### Computed Poisson's ratio, effective electron mass and volume per atom of crystals that contain barium

For 17 crystals that contain barium, Poisson's ratio, effective electron mass and volume per atom were calculated with PBEsol in VASP 6.6.1 and are given in the table.

| crystal | structure | Poisson's ratio | electron mass (mₑ) | volume per atom (Å³) |
|---|---|---|---|---|
| Ba4Se3O | Pm-3m | 0.26 | 0.41 | 32.3 |
| BaHgF4 | R-3m | 0.45 | 0.56 | 16.9 |
| Ba2LiBrO6 | Fm-3m | 0.28 | 0.48 | 12.8 |
| Ba2NaBrO6 | Fm-3m | 0.26 | 0.46 | 13.5 |
| Ba2SrAl3Si3H3 | R3 | 0.19 | 0.27 | 19.7 |
| BaSr3Sb2O | I4mm | 0.24 | 0.17 | 31.1 |
| BaAlGeH | P3m1 | 0.19 | 0.26 | 20.7 |
| BaSrZr2O6 | Fm-3m | 0.25 | 0.48 | 14.4 |
| Ba2Ca2BiSbS | I4mm | 0.23 | 0.16 | 34.7 |
| Ba2TaAsO6 | Fm-3m | 0.29 | 0.67 | 14.1 |
| Ba2Bi2Se3O2 | C2/m | 0.27 | 0.33 | 26.1 |
| BaSrF4 | R-3m | 0.31 | 0.49 | 17.6 |
| Ba2CaWO6 | I4/m | 0.32 | 0.81 | 14.6 |
| Ba2NaClO6 | Fm-3m | 0.26 | 0.51 | 13.0 |
| Ba2TeS5 | Cmm2 | 0.22 | 0.43 | 24.7 |
| BaNaF3 | cubic perovskite | 0.28 | 0.65 | 14.7 |
| BaSr3F8 | Pm-3m | 0.30 | 0.51 | 16.8 |

Crystals that contain fluorine, 4 in all, averaged 0.34 in Poisson's ratio, against 0.25 for the remaining ones. Where the effective electron mass was larger, the Poisson's ratio was mostly higher too. BaSrZr2O6 and Ba2Bi2Se3O2 did not fit the tendency. BaSrZr2O6 had the larger effective electron mass, 0.48 mₑ against 0.33 mₑ, and still the lower Poisson's ratio, 0.25 against 0.27.